This table contains 10 point defects in crystals that contain sulfur together with their density of states near the Fermi level and substitution energy, each calculated with HSE06 as implemented in the unnamed plane-wave code.

| crystal | crystal structure | defect | DOS within 0.4 eV of the Fermi level (states/eV per atom) | substitution energy (eV) |
|---|---|---|---|---|
| Cu3SbS4 | I-42m | Ti-doped, cell of 32 atoms | 0.34 | -2.8 |
| V5S4 | I4/m | Sn-doped, cell of 27 atoms | 0.40 | 5.6 |
| NbS | NiAs type | Cl-doped, cell of 36 atoms | 0.51 | 2.1 |
| Cu2GeSe2S | Imm2 | Ga-doped, cell of 30 atoms | 0.14 | -1.0 |
| ScS | rock salt | Y-doped, cell of 54 atoms | 0.40 | -0.2 |
| TiS | NiAs type | Sn-doped, cell of 36 atoms | 0.43 | 5.4 |
| Nb3S4 | P6_3/m | Te-doped, cell of 28 atoms | 0.32 | 2.4 |
| Cu2GeS3 | Imm2 | N-doped, cell of 30 atoms | 0.10 | 2.6 |
| CuAsS | Pnma | P-doped, cell of 48 atoms | 0.02 | -0.1 |
| Zr2S | CdI2 type | Te-doped, cell of 27 atoms | 0.33 | 3.1 |

The data give no indication of a systematic dependence of the density of states near the Fermi level on the substitution energy. Energies are reported for neutral defects, with atoms added or removed relative to the pure elements.